I calculated the defect formation energy and maximum shift of a host atom for 10 oxygen interstitials with PBEsol, using VASP, and list the results below.

```
crystal   crystal structure                                                                   defect  defect formation energy (eV)  max. shift of a host atom (Å)
Ti5Ge3             P6_3/mcm                                         O interstitial, cell of 33 atoms                          -5.7                            0.1
Al2Pt          antifluorite                                         O interstitial, cell of 25 atoms                          -1.5                            0.2
Cu3Pt            Cu3Au type                                         O interstitial, cell of 33 atoms                           0.2                            0.2
HfNb3N4               P-6m2                                         O interstitial, cell of 33 atoms                           1.3                            0.1
KNbO3                   R3m                                         O interstitial, cell of 36 atoms                           1.4                            0.7
MgGaInO4                R3m                                         O interstitial, cell of 29 atoms                           1.6                            0.8
Si3SnO8                Cmmm                                         O interstitial, cell of 25 atoms                           2.6                            0.7
WO3                  P4/mmm  O interstitial, +2% biaxial strain in the (001) plane, cell of 33 atoms                           3.4                            0.0
WN                  WC type                                         O interstitial, cell of 37 atoms                           3.5                            0.5
CeO2               fluorite                                         O interstitial, cell of 25 atoms                           7.0                            0.2
```

Sorting by maximum shift of a host atom does not bring the defect formation energy into any clear order. The O interstitial in MgGaInO4 has the largest maximum shift of a host atom in the table, at 0.8 Å, and the O interstitial in WO3 the smallest, at 0.0 Å. Among the 5 entries that contain oxygen, the maximum shift of a host atom averages 0.5 Å. The remaining crystals average 0.2 Å.